# Point defects in crystals that contain magnesium: change in volume per atom, distance to the site's neighbours and substitution energy

Calculations with PET-OMAD-S in UPET gave the change in volume per atom, distance to the site's neighbours and substitution energy listed here. The table holds 10 point defects in crystals that contain magnesium.

```
crystal,crystal structure,defect,change in volume (%),mean distance to neighbours (Å),substitution energy (eV)
MgSc6CdC2,Fm-3m,"Ga-doped, cell of 40 atoms",-1.0,3.123,-1.742
MgHgPtSi,P6_3mc,"Ag-doped, cell of 32 atoms",-0.9,2.821,-0.476
Li11Mg,P-6m2,"Zn-doped, cell of 48 atoms",-2.1,2.959,-0.149
Mg5Ge,R32,"Cd-doped, cell of 24 atoms",-0.3,3.093,-0.119
MgAl3,Cmmm,"Zn-doped, cell of 32 atoms",-1.0,2.867,0.052
LiMgSb,half-Heusler,"Bi-doped, cell of 24 atoms",0.9,2.760,0.325
MgZn2,P6_3/mmc,"Cd-doped, cell of 36 atoms",0.1,3.046,0.342
Mg5Au,R32,"Ag-doped, cell of 24 atoms",0.9,3.057,0.799
MgZnO2,Ama2,"In-doped, cell of 32 atoms",2.5,2.096,1.136
Mg3Zn2O5,I4/mmm,"In-doped, cell of 50 atoms",2.1,2.173,4.170
```

Compare change in volume per atom and substitution energy. In most cases, the crystal with the larger change in volume per atom also has the higher substitution energy. The tendency does not hold for Ga-doped MgSc6CdC2 and Zn-doped Li11Mg. The change in volume per atom is -1.0 % for Ga-doped MgSc6CdC2 and -2.1 % for Zn-doped Li11Mg. The substitution energy is -1.742 eV for Ga-doped MgSc6CdC2 and -0.149 eV for Zn-doped Li11Mg, so lower for Ga-doped MgSc6CdC2.

Two conventions apply. The defects are neutral, and atoms are exchanged with the pure elements.